This entry records lattice parameter a, band gap, lattice parameter b and density of 8 crystals of space group P1 that contain tellurium. The values were calculated with HSE06, using VASP 6.6.1.

| crystal | a (Å) | band gap (eV) | b (Å) | density (g/cm³) |
|---|---|---|---|---|
| Al2CuAgTe4 | 7.554 | 0.8 | 7.553 | 5.205 |
| AlGa3Te2Se2S2 | 7.203 | 2.8 | 7.224 | 4.285 |
| Ga4Te5Se | 7.189 | 1.6 | 7.222 | 5.304 |
| Al3GaTe2Se2S2 | 7.205 | 2.8 | 7.215 | 3.810 |
| Ga2TeSe2 | 6.906 | 2.0 | 6.941 | 5.085 |
| Al2TeSe2 | 6.906 | 2.9 | 6.931 | 4.054 |
| BeCu2GeTe3Se | 5.830 | 0.9 | 5.864 | 5.726 |
| BeCu2GeTeSe3 | 5.617 | 1.2 | 5.669 | 5.491 |

At the top of the range in lattice parameter b stood Al2CuAgTe4 with 7.553 Å, and at the bottom BeCu2GeTeSe3 with 5.669 Å. Where the lattice parameter a was larger, the lattice parameter b was mostly larger too.

Against this tendency, Al3GaTe2Se2S2 had a larger lattice parameter a than AlGa3Te2Se2S2 (7.205 Å and 7.203 Å) but a smaller lattice parameter b (7.215 Å and 7.224 Å). The 4 crystals that contain aluminium had a mean lattice parameter b of 7.231 Å, the others one of 6.424 Å.